We report here the effective hole mass and formation energy of 9 crystals that contain indium, as calculated at the PBE level in ABINIT 10.8.3. It should be borne in mind that the mean atomic mass is determined by the formula and not by the calculations.

```
crystal,structure,mean atomic mass (u),hole mass (mₑ),formation energy (eV/atom)
Ga2InB3N6,P3m1,31,0.98,-0.170
Al2GaInO6,R3,33,1.85,-2.261
Sc2InN3,P-3m1,41,0.42,-1.150
Y2Sc2AlInN6,C2,41,0.51,-1.236
AlGaIn2O6,R3,42,1.73,-1.899
InAlN2,P3m1,42,0.39,-0.530
AlGaInP3,Cm,51,0.24,-0.421
Al2GaIn5P8,Amm2,59,0.19,-0.345
InP,zinc blende,73,0.09,-0.235
```

In general, the effective hole mass tends to be smaller where the mean atomic mass is higher. AlGaIn2O6 and Sc2InN3 depart from this pattern: with 42 u against 41 u, AlGaIn2O6 has the higher mean atomic mass, yet its effective hole mass of 1.73 mₑ is larger than the 0.42 mₑ found for Sc2InN3. The largest effective hole mass in the table is that of Al2GaInO6 (1.85 mₑ), and the smallest is that of InP (0.09 mₑ). Crystals that contain phosphorus, of which there are 3, show a mean effective hole mass of 0.17 mₑ, against 0.98 mₑ for the rest of the table.